For 15 crystals that contain titanium, the density and volume per atom have been calculated with SevenNet-0, using SevenNet. The results are collected in the table below. The mean atomic mass is included for reference. It is obtained from the formula and does not depend on the calculations.

| crystal | structure | mean atomic mass (u) | density (g/cm³) | volume per atom (Å³) |
|---|---|---|---|---|
| TiS | rock salt | 39.96 | 4.32 | 15.35 |
| TiNbAlC | P-6m2 | 44.94 | 5.19 | 14.38 |
| TiFe2Sn | Heusler | 69.57 | 8.39 | 13.76 |
| La2Ti3CoO10 | I-4m2 | 40.02 | 5.29 | 12.55 |
| NaLaTi2O6 | Amm2 | 35.36 | 4.89 | 12.02 |
| TiTaNb2O8 | Pm | 45.22 | 6.32 | 11.88 |
| La3TiAl2O9 | P-3m1 | 44.17 | 6.37 | 11.51 |
| CdTiO3 | Pnma | 41.65 | 6.09 | 11.37 |
| Zr2HfTiO8 | P-4m2 | 44.73 | 6.64 | 11.19 |
| CaMgTi2O6 | Imm2 | 25.61 | 3.88 | 10.96 |
| Mg3Ti2O7 | Cmc2_1 | 23.39 | 3.74 | 10.40 |
| Ti5Nb2C3N4 | R3m | 36.94 | 5.99 | 10.24 |
| Ti4TaN5 | Immm | 44.25 | 7.43 | 9.89 |
| TiSi2SnO8 | Imm2 | 29.23 | 4.95 | 9.81 |
| LiTi3O4 | Cmmm | 26.82 | 4.77 | 9.34 |

At the upper end of the range, TiFe2Sn reaches a density of 8.39 g/cm³. At the lower end stands Mg3Ti2O7, with 3.74 g/cm³. Crystals with a higher density tend to have a higher mean atomic mass as well, although the relation is not strict.

This does not hold for La3TiAl2O9 and TiNbAlC. The density is 6.37 g/cm³ for La3TiAl2O9 and 5.19 g/cm³ for TiNbAlC, while the mean atomic mass is 44.17 u and 44.94 u, so the mean atomic mass of La3TiAl2O9 is lower. The atoms of TiNbAlC are heavier than those of La3TiAl2O9. They also occupy more space (14.38 Å³ against 11.51 Å³ per atom), and this accounts for the lower density of TiNbAlC. Likewise, Ti4TaN5 has a higher density than TiTaNb2O8 (7.43 g/cm³ and 6.32 g/cm³, respectively), while the mean atomic mass of Ti4TaN5, 44.25 u, is lower than the value of 45.22 u found for TiTaNb2O8. Although the atoms of TiTaNb2O8 are heavier, it is the less dense of the two because they take up more room, with a volume per atom of 11.88 Å³ against 9.89 Å³ for Ti4TaN5.